**Crystals that contain germanium, calculated Poisson's ratio, band gap and transverse speed of sound**

Below are 8 crystals that contain germanium with their Poisson's ratio, band gap and transverse speed of sound. Each value was computed in Quantum ESPRESSO 7.5 at the LDA level.

| crystal | structure | Poisson's ratio | band gap (eV) | transverse speed of sound (km/s) |
|---|---|---|---|---|
| Ca2SiGeO6 | Fm-3m | 0.2292 | 2.473 | 5.587 |
| Li2Al2SiGe | P-4m2 | 0.1757 | 0.000 | 4.452 |
| PbGeO3 | cubic perovskite | 0.2436 | 0.000 | 3.522 |
| ZrGeO4 | I-4m2 | 0.3661 | 3.248 | 3.300 |
| ZrMnIrGe | F-43m | 0.3481 | 0.296 | 2.553 |
| SiGe | NiAs type | 0.3377 | 0.000 | 2.522 |
| HfMnIrGe | F-43m | 0.3497 | 0.172 | 2.329 |
| NiGe2 | fluorite | 0.3756 | 0.000 | 2.178 |

A higher transverse speed of sound usually goes with a lower Poisson's ratio in this table. The trend fails for ZrGeO4 against SiGe. Transverse speed of sound: 3.300 km/s and 2.522 km/s. Poisson's ratio: 0.3661 and 0.3377. The Poisson's ratio of ZrGeO4 is higher despite the higher transverse speed of sound. The transverse speed of sound spans from 2.178 km/s for NiGe2 to 5.587 km/s for Ca2SiGeO6. Mean transverse speed of sound: 4.187 km/s for the 3 crystals that contain silicon, 2.776 km/s for the others.